**Results for crystals of two elements: Fermi velocity, formation energy and density of states near the Fermi level**

Using SIESTA at the PW91 level, we calculated the Fermi velocity, formation energy and density of states near the Fermi level of 11 crystals of two elements. The table summarizes the results.

```
crystal,structure,mean Fermi velocity (×10⁵ m/s),formation energy (eV/atom),DOS within 0.2 eV of the Fermi level (states/eV per atom)
MgAg,CsCl type,13.03,-0.277,0.289
LiAg,CsCl type,10.27,-0.242,0.292
LiAg,NiAs type,10.45,-0.184,0.308
TaC,rock salt,9.51,-0.708,0.319
LuS,rock salt,9.39,-1.939,0.422
W3Mo,Cmmm,7.37,0.002,0.507
WMo2,Fmmm,7.11,0.000,0.591
CoAs,NiAs type,4.20,-0.144,0.730
Hf2V,P-6m2,2.65,0.214,1.051
V3Ga,Cmmm,2.82,-0.075,1.137
FePd,CsCl type,2.79,0.022,1.414
```

- In most cases, the formation energy is lower where the Fermi velocity is higher.
- The trend does not hold for LiAg (NiAs type) and LuS. Although the Fermi velocity of LiAg (NiAs type) is higher (10.45 ×10⁵ m/s versus 9.39 ×10⁵ m/s), its formation energy, -0.184 eV/atom, is higher than that of LuS, -1.939 eV/atom.
- TaC and LuS have nearly the same Fermi velocity (9.51 ×10⁵ m/s and 9.39 ×10⁵ m/s) but clearly different formation energies (-0.708 eV/atom and -1.939 eV/atom).